This table holds the mean nearest-neighbour distance and surface energy of 16 films with (0001) faces, calculated with SevenNet-l3i5 in SevenNet 0.13.0.

| crystal | crystal structure | film | mean nearest-neighbour distance (Å) | surface energy (J/m²) |
|---|---|---|---|---|
| Ge3N4(0001) | P6_3/m | 6.2 Å | 1.793 | 1.92 |
| Al2O3(0001) | R-3c | 8.7 Å | 1.805 | 1.54 |
| TiZnO3(0001) | R-3 | 18.8 Å | 1.911 | 0.46 |
| Ti2O3(0001) | R-3c | 7.0 Å | 1.939 | 1.25 |
| Mg2Pt3O8(0001) | R-3m | 4.8 Å | 1.970 | 0.70 |
| In2O3(0001) | R-3c | 9.8 Å | 2.104 | 0.99 |
| Fe(0001) | hcp | 3.8 Å | 2.353 | 1.41 |
| GaCo3(0001) | P6_3/mmc | 4.0 Å | 2.396 | 1.85 |
| CoNi3(0001) | P6_3/mmc | 8.0 Å | 2.457 | 2.19 |
| TiNi3(0001) | P6_3/mmc | 14.4 Å | 2.483 | 1.75 |
| Al2Ni9Ge(0001) | P-3m1 | 12.2 Å | 2.484 | 1.90 |
| GaFe3(0001) | P6_3/mmc | 4.1 Å | 2.490 | 1.49 |
| Co2Ru(0001) | CdI2 type | 12.5 Å | 2.546 | 3.72 |
| In2S3(0001) | R-3c | 11.7 Å | 2.586 | 0.04 |
| Ti3Sn(0001) | P6_3/mmc | 4.7 Å | 2.699 | 1.02 |
| Mg3Ag(0001) | P6_3/mmc | 9.7 Å | 2.965 | 0.50 |

In this set, knowing the mean nearest-neighbour distance of a crystal tells me little about its surface energy. For Co2Ru(0001) I get a mean nearest-neighbour distance of 2.546 Å and for In2S3(0001) one of 2.586 Å, so nearly the same. Their surface energies, 3.72 J/m² and 0.04 J/m², are clearly apart.

Taking only the 3 crystals that contain cobalt, I get a mean surface energy of 2.59 J/m², against 1.15 J/m² for all other entries. The surface energy ranges from 0.04 J/m² for In2S3(0001) to 3.72 J/m² for Co2Ru(0001).